For 16 crystals that contain bismuth I computed the transverse speed of sound and density using PET-MAD-S 1.6 as implemented in UPET. The values are collected below.

```
crystal       structure  transverse speed of sound (km/s)  density (g/cm³)
HgGeBi2            P3m1                              0.99            7.986
Y2PdPtBi2           R3m                              1.93            9.965
GaInBiAs           Pmm2                              1.94            6.455
Cd2Sn2BiSb3          C2                              1.72            6.035
CaCdBiF          P4/nmm                              1.71            6.943
CdSnBiSb     I2_12_12_1                              1.62            6.397
RbSrBi             Imm2                              1.43            4.886
Tl2BiSbTe4         C2/m                              1.39            7.420
InCuPdBi           P3m1                              1.45           10.023
Ga2InBi2As        I-4m2                              1.86            6.719
Al2InBi2As           Cm                              2.09            5.985
Bi2Sb2Te5Se          Pm                              1.40            6.701
GeBiTe2            P2/m                              1.54            7.248
BiSbO4             Cmmm                              2.71            7.626
Cd2Sn2Bi3Sb          C2                              1.52            6.734
Ca2ZnBi2           Ibam                              1.75            6.267
```

As far as I can tell, the density and the transverse speed of sound vary independently in this table. The highest transverse speed of sound here belongs to BiSbO4, at 2.71 km/s. At the other end is HgGeBi2, with 0.99 km/s. Averaged over the 3 crystals that contain arsenic, the transverse speed of sound is 1.96 km/s. For the rest it is 1.63 km/s.

Keep in mind that calculations of this kind do not establish that the crystals can be made. Some exist only on paper.